For 12 crystals that contain carbon, the Poisson's ratio and elastic constant C11 were calculated with PBEsol using the unnamed code, and the results are collected in the following table.

| crystal | structure | Poisson's ratio | C11 (GPa) |
|---|---|---|---|
| TaNb2CN2 | P-6m2 | 0.238 | 587.89 |
| Ta2VMoC2 | P3m1 | 0.282 | 484.14 |
| Si2Ge2SnC | P3m1 | 0.236 | 172.56 |
| ZrNb3Al2C2 | P3m1 | 0.226 | 315.98 |
| TaWC | R3m | 0.350 | 494.29 |
| Ti2GaC | R-3m | 0.224 | 321.70 |
| Ti2AsC | R-3m | 0.381 | 219.09 |
| V2GaC | R3m | 0.210 | 367.10 |
| Ti4CN2 | I-4m2 | 0.275 | 422.41 |
| Ti2MoCN2 | I4/mmm | 0.249 | 584.73 |
| YGaCO | P6_3mc | 0.249 | 298.71 |
| MgTi4InC2 | P-6m2 | 0.327 | 267.26 |

Here the Poisson's ratio varies without any evident dependence on the elastic constant C11. Of the crystals listed, Ti2AsC has the highest Poisson's ratio (0.381), while the lowest Poisson's ratio belongs to V2GaC (0.210).